For 14 crystals of space group P3m1 we have calculated the elastic constant C33, elastic constant C11 and volume per atom with SevenNet-l3i5, using SevenNet, and the results are collected in the following table.

```
crystal	C33 (GPa)	C11 (GPa)	volume per atom (Å³)
TaNbVN3	526.02	337.2	10.110
TaVMoC3	407.06	452.8	10.286
YScTi2O6	181.10	202.1	11.232
AlMoN2	405.79	296.1	11.540
CoRh	353.56	298.6	12.600
Ti3Nb3Si2C4	270.33	326.4	12.659
Zr3Si5C8	260.68	279.4	12.799
TiNbC	257.91	245.5	13.806
SrMg2CO	100.33	132.4	15.995
Al2InP3	147.63	120.7	22.521
Mg2SeS	78.01	75.9	24.981
MgCd2S3	82.39	78.2	25.138
MgSnP2	104.58	75.8	25.807
Si5Sn7	90.10	72.3	28.931
```

The table suggests that the elastic constant C11 generally follows the elastic constant C33: crystals whose elastic constant C33 is higher mostly have an elastic constant C11 that is higher too. Looking closely, AlMoN2 and Ti3Nb3Si2C4 do not fit the pattern. The elastic constant C33 is 405.79 GPa for AlMoN2 and 270.33 GPa for Ti3Nb3Si2C4, while the elastic constant C11 is 296.1 GPa for AlMoN2 and 326.4 GPa for Ti3Nb3Si2C4, so the elastic constant C11 of AlMoN2 is lower. The elastic constant C11 ranges from 72.3 GPa for Si5Sn7 up to 452.8 GPa for TaVMoC3.